The change in volume per atom and distance to the site's neighbours of silver-doped crystals

This table brings together 8 silver-doped crystals and reports their change in volume per atom and distance to the site's neighbours, which we compute with r2SCAN in VASP 6.6.1.

| crystal | crystal structure | defect | change in volume (%) | mean distance to neighbours (Å) |
|---|---|---|---|---|
| MgHgTe2 | R3m | Ag-doped, cell of 28 atoms | -0.608 | 2.778 |
| MgZn2Te3 | P3m1 | Ag-doped, cell of 24 atoms | -0.731 | 2.755 |
| OsMo3 | Pm-3n | Ag-doped, cell of 32 atoms | 0.448 | 2.826 |
| Cd3HgS4 | Amm2 | Ag-doped, cell of 32 atoms | -0.836 | 2.513 |
| ZnCdTe2 | R3m | Ag-doped, cell of 28 atoms | 0.357 | 2.786 |
| Cd3Hg2Te3Se2 | R3m | Ag-doped, cell of 30 atoms | -1.052 | 2.738 |
| Re2C | P6_3/mmc | Ag-doped, cell of 24 atoms | 1.042 | 2.310 |
| GaIr | CsCl type | Ag-doped, cell of 32 atoms | 0.783 | 2.649 |

The change in volume per atom and the distance to the site's neighbours show no clear relation in this table. Ag-doped Re2C has the smallest distance to the site's neighbours of the set and Ag-doped OsMo3 the largest, with 2.310 Å and 2.826 Å. A mean distance to the site's neighbours of 2.764 Å characterizes the 4 crystals that contain tellurium, while the remaining crystals average 2.575 Å.